Basal-plane lattice thermal conductivity at 300 K, elastic constant C11 and bulk modulus in a set of crystals of space group R3m

Below are 6 crystals of space group R3m. Their basal-plane lattice thermal conductivity at 300 K, elastic constant C11 and bulk modulus come from PET-OMAD-S calculations carried out in UPET 0.3.1.

```
crystal      basal-plane lattice thermal conductivity at 300 K (W/(m K))  C11 (GPa)  bulk modulus (GPa)
Zn5Te2Se3                                                          10.77      94.66                55.9
AlIn4P5                                                            32.56     118.14                68.6
AlGaSbAs                                                           20.63      97.30                54.3
Ge11Sn3                                                            12.43      98.55                55.8
Mg2BeCd2Te5                                                         3.89      58.54                39.8
AlGa3InSb5                                                         12.51      84.01                46.7
```

Among these crystals, Mg2BeCd2Te5 has the lowest bulk modulus, 39.8 GPa, while that of AlIn4P5 is highest, 68.6 GPa. The bulk modulus and the elastic constant C11 tend to rise together: a higher bulk modulus usually means a higher elastic constant C11. For Zn5Te2Se3 and AlGaSbAs, the bulk modulus is 55.9 GPa and 54.3 GPa, and the elastic constant C11 is 94.66 GPa and 97.30 GPa. Here the crystal with the higher bulk modulus has the lower elastic constant C11, against the tendency.